## Calculated electron affinity and layer spacing: sheets that contain silicon

Here 8 sheets that contain silicon are listed with electron affinity and layer spacing. These values were calculated in the unnamed code with r2SCAN+D3(BJ).

```
crystal                           form  electron affinity (eV)  layer spacing (Å)
SiS2       parallel, S over a deeper S                     5.0             5.8705
ScSiSe3                       2 layers                     4.9             6.6624
YSiTe3                        3 layers                     4.7             7.3022
SiS                           2 layers                     4.7             6.8071
SiTe2                         2 layers                     3.9             6.8428
SiBiTe3                       3 layers                     3.9             7.2798
SiSbTe3                       2 layers                     3.9             7.2386
Al2Si4O11                     2 layers                     2.2             9.2524
```

Of the crystals in the table, Al2Si4O11 has the largest layer spacing, at 9.2524 Å. The smallest layer spacing belongs to SiS2, at 5.8705 Å. The table shows a tendency. As the layer spacing grows, the electron affinity mostly falls. One exception is YSiTe3. Its layer spacing of 7.3022 Å exceeds the 6.8428 Å of SiTe2. Its electron affinity, 4.7 eV, is nevertheless larger than the 3.9 eV of SiTe2.